The table below lists band gap and effective electron mass for 10 crystals that contain tin. All values were calculated at the mBJ level with VASP. The calculations were performed on structures previously relaxed with r2SCAN+rVV10.

| crystal | structure | band gap (eV) | electron mass (mₑ) |
|---|---|---|---|
| GeSnPb2F8 | P4mm | 4.330 | 0.75 |
| ZnSnO2 | P4mm | 2.476 | 0.57 |
| Sn3O4 | P2_1/c | 2.231 | 0.56 |
| SnSe | Cmcm | 0.438 | 0.21 |
| Sn5PbO8 | P-1 | 1.462 | 1.05 |
| SnPb5O8 | P-1 | 3.014 | 1.04 |
| SnPb2O4 | P1 | 2.430 | 0.91 |
| GeSnO2 | P4mm | 0.815 | 0.29 |
| GeSnTeSe | Pmc2_1 | 0.724 | 0.26 |
| CdSnO2 | P4mm | 1.269 | 0.42 |

The largest band gap in the table belongs to GeSnPb2F8 (4.330 eV), the smallest to SnSe (0.438 eV). Crystals with a larger band gap tend to have a larger effective electron mass as well, though not in every case. A counterexample is GeSnPb2F8 against Sn5PbO8: its band gap is larger (4.330 eV against 1.462 eV), but its effective electron mass of 0.75 mₑ is smaller than the 1.05 mₑ of Sn5PbO8.